The following table gives electron affinity, minimum direct gap and ionisation energy for each of 8 sheets that contain tellurium, as calculated at the optB88-vdW level in CP2K 2026.2. Structural relaxation had been done separately, with PBE+D3(BJ), prior to the calculations reported here.

| crystal | form | electron affinity (eV) | minimum direct gap (eV) | ionisation energy (eV) |
|---|---|---|---|---|
| CdMoTeO6 | single layer | 5.0 | 3.32 | 8.31 |
| MoTeS | 2 layers | 5.2 | 1.42 | 6.09 |
| GaInTeSe | single layer | 4.4 | 1.24 | 5.63 |
| BiSbTe2S | single layer | 4.4 | 1.22 | 5.32 |
| MoTeSe | single layer | 3.8 | 1.35 | 5.09 |
| As2Te3 | 2 layers | 4.2 | 0.62 | 4.80 |
| GaTe | 2 layers | 3.6 | 1.03 | 4.54 |
| WMoTe4 | single layer | 3.0 | 1.17 | 4.20 |

At the upper end of the minimum direct gap column stands CdMoTeO6 with 3.32 eV. At the lower end stands As2Te3 with 0.62 eV. The ionisation energy and the minimum direct gap tend to rise together: a higher ionisation energy usually comes with a larger minimum direct gap. An exception is found in As2Te3 and WMoTe4. The ionisation energy is 4.80 eV for As2Te3 and 4.20 eV for WMoTe4, so As2Te3 has the higher ionisation energy, while its minimum direct gap, 0.62 eV, is smaller than that of WMoTe4, 1.17 eV. The 4 crystals that contain molybdenum have a mean minimum direct gap of 1.81 eV, the others one of 1.03 eV.